Point defects in crystals that contain magnesium: outward shift of the neighbours, density of states near the Fermi level and maximum shift of a host atom

This table holds calculated outward shift of the neighbours, density of states near the Fermi level and maximum shift of a host atom for 10 point defects in crystals that contain magnesium. The method was PBEsol, and the program VASP 6.6.1.

| crystal | crystal structure | defect | mean outward shift of neighbours (Å) | DOS within 0.4 eV of the Fermi level (states/eV per atom) | max. shift of a host atom (Å) |
|---|---|---|---|---|---|
| Y2Mg | R32 | Mg-on-Y antisite (next to 6 Mg and 6 Y), cell of 24 atoms | -0.018 | 1.318 | 0.05 |
| YMg | P-6m2 | Mg-on-Y antisite (next to 12 Y), cell of 24 atoms | -0.026 | 1.046 | 0.06 |
| MgHf | R-3m | Hf vacancy, cell of 31 atoms | 0.009 | 0.804 | 0.06 |
| Li11Mg | P-6m2 | Mg-on-Li antisite (site 1 of 6), cell of 48 atoms | -0.002 | 0.444 | 0.02 |
| LuMgGa3In3 | P-4m2 | Mg-on-Ga antisite (next to 2 Ga, 6 In, 2 Lu and 2 Mg), cell of 32 atoms | 0.020 | 0.427 | 0.15 |
| MgPd | CsCl type | Mg-on-Pd antisite, cell of 32 atoms | 0.104 | 0.365 | 0.10 |
| MgCu | P4mm | Cu vacancy (14-fold site), cell of 23 atoms | -0.054 | 0.340 | 0.20 |
| MgAl2Cu | Cmcm | Cu vacancy, cell of 31 atoms | -0.028 | 0.286 | 0.11 |
| MgPd5P | P4/mmm | Mg-on-Pd antisite (12-fold site), cell of 28 atoms | 0.017 | 0.243 | 0.12 |
| MgCuSb | I-4m2 | Sb vacancy, −1.5% biaxial strain in the (001) plane, cell of 23 atoms | 0.102 | 0.173 | 0.13 |

The density of states near the Fermi level ranges from 0.173 states/eV per atom for the Sb vacancy in MgCuSb to 1.318 states/eV per atom for the Mg-on-Y antisite in Y2Mg. The data indicate that a lower density of states near the Fermi level is usually found alongside a larger maximum shift of a host atom. One departure from this concerns the Mg-on-Ga antisite in LuMgGa3In3 and the Cu vacancy in MgAl2Cu. Although the maximum shift of a host atom of the Mg-on-Ga antisite in LuMgGa3In3 is larger, at 0.15 Å against 0.11 Å, its density of states near the Fermi level is higher, at 0.427 states/eV per atom against 0.286 states/eV per atom. The mean density of states near the Fermi level is 0.266 states/eV per atom among the 3 crystals that contain copper and 0.664 states/eV per atom among the remainder.